This memo covers 8 crystals that contain tin. For each one the table gives effective electron mass and band gap, as calculated with LAK in VASP 6.6.1. The geometries were taken as relaxed with r2SCAN+D3(BJ), a different method from the one used for these results.

| crystal | electron mass (mₑ) | band gap (eV) |
|---|---|---|
| Sn2Se3S (P2_1/m) | 0.37 | 1.3 |
| MgCd2SnO4 (Amm2) | 0.38 | 0.9 |
| MgSn5O6 (P4mm) | 0.38 | 0.6 |
| Sn3Se4S2 (P3m1) | 0.40 | 1.2 |
| ZrHfSnSe6 (P3m1) | 0.49 | 0.9 |
| ZrHfSnS6 (P3m1) | 0.66 | 1.5 |
| SnBr4 (P2_1/c) | 0.67 | 3.2 |
| MgSnO2 (Imma) | 0.81 | 1.9 |

Of all the crystals listed, SnBr4 has the largest band gap (3.2 eV) and MgSn5O6 the smallest (0.6 eV). In most cases a larger band gap goes along with a larger effective electron mass. Compare Sn2Se3S with ZrHfSnSe6: Sn2Se3S has the larger band gap, 1.3 eV against 0.9 eV, and still its effective electron mass is smaller, 0.37 mₑ against 0.49 mₑ.